Here are 7 crystals of four elements with their minimum direct gaps, calculated with vdW-DF using SIESTA 5.4.2. The crystal structures were relaxed with r2SCAN+D3(BJ) before these calculations. Only the mean atomic mass is not a result of the calculations, since it follows from the formula.

```
crystal,structure,minimum direct gap (eV),mean atomic mass (u)
AlBAsN,Amm2,2.6,32
H5C5N3O,P-1,2.4,9
GaBAsN,Amm2,1.9,42
WMo3Se4S4,R3m,1.4,76
InBAsN,Amm2,1.2,54
SrBiS2F,P4/nmm,0.8,76
Hf2TiSe3S3,Cm,0.4,82
```

On the whole, the mean atomic mass falls as the minimum direct gap rises in this table. Against this, AlBAsN has a larger minimum direct gap than H5C5N3O (2.6 eV against 2.4 eV), while its mean atomic mass is higher: 32 u against 9 u. Down the group, the minimum direct gap decreases step by step: AlBAsN 2.6 eV, GaBAsN 1.9 eV, InBAsN 1.2 eV. Taking the 3 crystals that contain sulfur, the mean minimum direct gap is 0.9 eV, against 2.0 eV for the rest. In terms of minimum direct gap, the range runs from 0.4 eV for Hf2TiSe3S3 up to 2.6 eV for AlBAsN.